The table lists work function, surface energy and mean nearest-neighbour distance for 14 films with (11-20) faces. All values were calculated with PBEsol in VASP.

| crystal | crystal structure | film | work function (eV) | surface energy (J/m²) | mean nearest-neighbour distance (Å) |
|---|---|---|---|---|---|
| VN(11-20) | WC type | 9.5 Å | 4.148 | 3.658 | 1.99 |
| SiC(11-20) | NiAs type | 4.3 Å | 5.692 | 3.330 | 1.89 |
| V2SiC(11-20) | R-3m | 4.3 Å | 3.979 | 2.590 | 2.06 |
| PtRh(11-20) | R-3m | 6.8 Å | 5.001 | 2.499 | 2.61 |
| TaNbC2(11-20) | P-6m2 | 3.7 Å | 4.044 | 2.359 | 2.09 |
| SiC2(11-20) | P-3m1 | 8.7 Å | 4.903 | 1.875 | 1.61 |
| AuPd(11-20) | R-3m | 7.1 Å | 4.997 | 1.617 | 2.73 |
| Al3Co(11-20) | R-3m | 7.0 Å | 4.208 | 1.610 | 2.46 |
| TiMoN2(11-20) | P-6m2 | 3.5 Å | 3.740 | 1.569 | 1.96 |
| NiAs(11-20) | NiAs type | 7.2 Å | 4.988 | 1.155 | 2.33 |
| Al6Ag(11-20) | R-3 | 11.3 Å | 4.194 | 1.070 | 2.76 |
| CaIn2(11-20) | P6_3/mmc | 4.9 Å | 3.742 | 0.857 | 3.02 |
| CuBi(11-20) | NiAs type | 6.5 Å | 4.414 | 0.753 | 2.65 |
| Bi(11-20) | R-3m | 11.3 Å | 4.272 | 0.443 | 2.98 |

Surface energy does not tell us much about work function here. There is no clear pattern. The work function ranges from 3.740 eV for TiMoN2(11-20) to 5.692 eV for SiC(11-20).